Below are 14 crystals with the Heusler structure with their elastic constant C44, volume per atom and shear modulus. We computed them with LDA, using Quantum ESPRESSO.

| crystal | C44 (GPa) | volume per atom (Å³) | shear modulus (GPa) |
|---|---|---|---|
| LiCo2Ge | 140 | 10.16 | 113 |
| Al2CoCu | 126 | 11.65 | 73 |
| LiCu2Ge | 98 | 11.70 | 49 |
| ScGaNi2 | 79 | 12.76 | 57 |
| TaInNi2 | 103 | 13.74 | 63 |
| ScAlCu2 | 80 | 13.83 | 58 |
| HfAlCu2 | 79 | 13.96 | 58 |
| TaNi2Pb | 68 | 14.47 | 36 |
| LiAg2Ge | 59 | 15.03 | 29 |
| LiIn2Rh | 77 | 15.92 | 45 |
| LiIn2Ir | 81 | 16.12 | 45 |
| ScPd2Sn | 71 | 16.61 | 36 |
| HfInPd2 | 77 | 16.70 | 41 |
| TiInAg2 | 83 | 16.89 | 28 |

TiInAg2 has the largest volume per atom, at 16.89 Å³. LiCo2Ge has the smallest volume per atom, at 10.16 Å³. Where the volume per atom is larger, the shear modulus is usually lower.

Compare LiIn2Ir and TaNi2Pb. LiIn2Ir has a larger volume per atom (16.12 Å³, against 14.47 Å³ for TaNi2Pb), but a higher shear modulus (45 GPa, against 36 GPa). Of the crystals, 5 contain indium. Their mean volume per atom is 15.87 Å³, against 13.35 Å³ for the others.